Below are formation energy, volume per atom and maximum atomic spin moment of 9 crystals of three elements. None of the values is measured. They were computed in VASP with PBE. Mean atomic mass comes from the chemical formula, not from the calculations.

| crystal | structure | formation energy (eV/atom) | volume per atom (Å³) | mean atomic mass (u) | max. spin moment of an atom (μB) |
|---|---|---|---|---|---|
| Co2NiPt | P4/mmm | −0.068 | 12.2 | 92.91 | 1.81 |
| NbCr3Be8 | P3m1 | −0.189 | 9.5 | 26.75 | 0.00 |
| LaIn2Co | Cmcm | −0.247 | 23.5 | 106.87 | 0.26 |
| BaCoGe | P2_13 | −0.270 | 23.9 | 89.63 | 0.01 |
| Lu2ScNi2 | P4/mbm | −0.412 | 19.6 | 102.46 | 0.00 |
| Ti3Fe2Ge | Fd-3m | −0.416 | 14.1 | 54.65 | 0.00 |
| Zr5CoSb3 | P6_3/mcm | −0.679 | 20.8 | 97.81 | 0.00 |
| Sc3MnGe3 | Pnma | −0.683 | 18.3 | 58.24 | 2.64 |
| NaFeF3 | Cmcm | −2.250 | 12.2 | 27.17 | 3.66 |

The volume per atom and the mean atomic mass tend to rise together. Crystals with a larger volume per atom mostly have a higher mean atomic mass. The trend fails for BaCoGe and Lu2ScNi2. By volume per atom, BaCoGe is ahead: 23.9 Å³ against 19.6 Å³. By mean atomic mass, the result is lower for BaCoGe: 89.63 u against 102.46 u.

Of the crystals listed, 4 contain cobalt. On average, their volume per atom is 20.1 Å³. For the others it is 14.7 Å³. At the top of the volume per atom range is BaCoGe, with 23.9 Å³. At the bottom is NbCr3Be8, with 9.5 Å³.